Defect formation energy, gap between filled and empty levels and outward shift of the neighbours of point defects in crystals that contain tellurium

Tabulated are calculated defect formation energy, gap between filled and empty levels and outward shift of the neighbours (r2SCAN, the unnamed code) for 11 point defects in crystals that contain tellurium.

\begin{tabular}{lrrrrr}
\hline
crystal & crystal structure & defect & defect formation energy (eV) & gap between filled and empty levels (eV) & mean outward shift of neighbours (Å) \\
\hline
Cd5Te2SeS2 & R3m & Se-on-Te antisite (site 1 of 2), cell of 30 atoms & -0.53 & 0.4 & -0.13 \\
Ge2SnTe2Se & Cm & Te-on-Ge antisite (site 2 of 2), cell of 24 atoms & 1.28 & 0.0 & 0.14 \\
Ge3SnTe2Se2 & Pm & Sn-on-Te antisite (6-fold site), cell of 32 atoms & 1.51 & 0.0 & -0.09 \\
Sn3PbTe4 & Cmmm & Te-on-Sn antisite (site 1 of 2), cell of 32 atoms & 1.69 & 0.0 & 0.04 \\
Bi2Sb2Te5Se & Cm & Bi vacancy (next to 2 Se and 4 Te), cell of 29 atoms & 1.98 & 0.0 & 0.17 \\
Ba2YInTe5 & Cmc2\_1 & Te-on-In antisite, cell of 36 atoms & 2.48 & 0.7 & 0.13 \\
ZnCdTe2 & Cm & Te vacancy (site 4 of 4), cell of 31 atoms & 2.82 & 1.7 & -0.11 \\
Zn2Cd3TeSe4 & Imm2 & Se vacancy (next to 3 Cd and 1 Zn), cell of 29 atoms & 2.90 & 1.3 & -0.33 \\
Mo5Te2Se8 & – & Se vacancy (site 7 of 8), sheet, cell of 29 atoms & 2.92 & 0.9 & -0.01 \\
ZnCdTeSe & Cm & Se vacancy (next to 3 Cd and 1 Zn), cell of 23 atoms & 2.93 & 0.6 & -0.21 \\
Mg2TeS & P3m1 & Te vacancy, cell of 35 atoms & 3.14 & 1.8 & -0.16 \\
\hline
\end{tabular}

The defect formation energy is highest for the Te vacancy in Mg2TeS, at 3.14 eV, and lowest for the Se-on-Te antisite in Cd5Te2SeS2, at −0.53 eV. A larger gap between filled and empty levels tends to go with a higher defect formation energy.

The Te vacancy in ZnCdTe2 and the Se vacancy in ZnCdTeSe run against this trend. The gap between filled and empty levels of the Te vacancy in ZnCdTe2 is larger (1.7 eV against 0.6 eV), but its defect formation energy is lower (2.82 eV against 2.93 eV). Averaged over the 3 crystals that contain zinc, the defect formation energy is 2.88 eV. The remaining crystals average 1.81 eV.